For 15 crystals of four elements I calculated the net spin moment per atom and band gap on the k-point mesh with PBE+U, using VASP 6.6.1, and collected the results below. Zero stands for any gap under 0.1 eV.

```
crystal       structure  net moment per atom (μB)  gap on the k-point mesh (eV)
NaSrCo2F7          Imma                       0.0                           3.2
Na4LiCoO4        Pmn2_1                       0.0                           1.9
K2BaV4O12           I-4                       0.0                           3.3
CsRb2Co2F7         Fmmm                       0.0                           3.4
RbK2Ni3F9      P6_3/mmc                       0.0                           5.8
Ba2VOsO6          P-3m1                       0.1                           0.0
Sr7MnIr2O12         R32                       0.1                           0.0
Rb2CrAgF6         Fm-3m                       0.3                           2.9
Rb2ZnFeF6           R3m                       0.4                           2.4
LiYMnO4            Pnma                       0.4                           0.8
Mn2CrFe3O8         R-3m                       0.6                           1.6
Li4Mn5Sb3O16         Cm                       0.8                           0.0
V4Mn3TlO12         Im-3                       0.9                           0.0
NaMn4AgO8            Pc                       1.0                           0.6
Mn9CuAg2O16        C222                       1.2                           0.0
```

On the whole, band gap on the k-point mesh goes down as net spin moment per atom goes up: where the net spin moment per atom is larger, the band gap on the k-point mesh tends to be smaller. Compare Mn2CrFe3O8 and Ba2VOsO6: Mn2CrFe3O8 has a net spin moment per atom of 0.6 μB and Ba2VOsO6 one of 0.1 μB, so Mn2CrFe3O8 has the larger net spin moment per atom. Its band gap on the k-point mesh is larger, though: 1.6 eV for Mn2CrFe3O8, 0.0 eV for Ba2VOsO6. Averaged over the 7 crystals that contain manganese, the net spin moment per atom is 0.7 μB. For the rest it is 0.1 μB.